# The minimum direct gap, elastic constant C11 and elastic constant C33 of crystals that contain gallium

What follows is a table of 10 crystals that contain gallium. The minimum direct gap, elastic constant C11 and elastic constant C33 given for each were calculated in SIESTA with PBE+D3.

```
crystal          minimum direct gap (eV)  C11 (GPa)  C33 (GPa)
GaN (wurtzite)                      1.83      333.5      383.1
AlGaSbP (P3m1)                      0.26      116.6      139.9
AlGaSbAs (P3m1)                     0.28      109.7      126.7
Ga3SbP2 (I-4m2)                     0.46      128.3      100.5
Ga2CdS4 (I-4)                       2.26       61.1       55.6
Ga2CdSe4 (I-4)                      1.40       53.2       50.2
LiGaTe2 (I-42d)                     1.67       49.1       48.4
Ga2CdTe4 (I-4)                      1.10       41.3       43.4
GaInS2 (R3m)                        0.88       84.3       36.8
GaInSe2 (R3m)                       0.24       74.6       36.4
```

The highest elastic constant C33 in the table belongs to GaN (383.1 GPa), the lowest to GaInSe2 (36.4 GPa). As a broad tendency, the crystals with the higher elastic constant C11 are also those with the higher elastic constant C33, but the tendency admits exceptions. Exceptions exist, and GaInS2 and Ga2CdSe4 provide one. Although GaInS2 has the higher elastic constant C11 of the two, 84.3 GPa against 53.2 GPa, its elastic constant C33 of 36.8 GPa is lower than that of Ga2CdSe4, 50.2 GPa. GaInSe2 and LiGaTe2 also do not follow the tendency. With 74.6 GPa, the elastic constant C11 of GaInSe2 is higher than the 49.1 GPa of LiGaTe2, while the elastic constant C33 of GaInSe2, 36.4 GPa, is lower than that of LiGaTe2, 48.4 GPa.